# Formation energy and band gap calculated for crystals of space group Pm that contain chlorine

For 6 crystals of space group Pm that contain chlorine, the formation energy and band gap were calculated with PBE+D3(BJ), using VASP. The results are given in the table below. Unlike the other columns, the mean atomic mass comes from the formula alone, not from the calculations.

```
crystal      mean atomic mass (u)  formation energy (eV/atom)  band gap (eV)
W4As3Te2Cl3                 110.1                     -0.0326            0.0
Ag2PH2Cl                     47.4                      0.1287            0.9
LuVAs2Cl2                    74.4                     -0.8739            0.6
Bi4SeS3Cl4                   96.1                     -0.7653            1.7
Li2PH2Cl                     13.7                     -0.6738            0.0
ScVAs2Cl2                    52.8                     -0.8583            0.4
```

Of the crystals in the table, 3 contain arsenic. Their mean band gap is 0.3 eV, while the remaining crystals average 0.9 eV. No consistent pattern links the formation energy to the band gap here.

As a rule, the band gaps obtained with PBE+D3(BJ) are somewhat smaller than those found by measurement. The calculations do not establish that every crystal here can be made, and a few exist only on paper.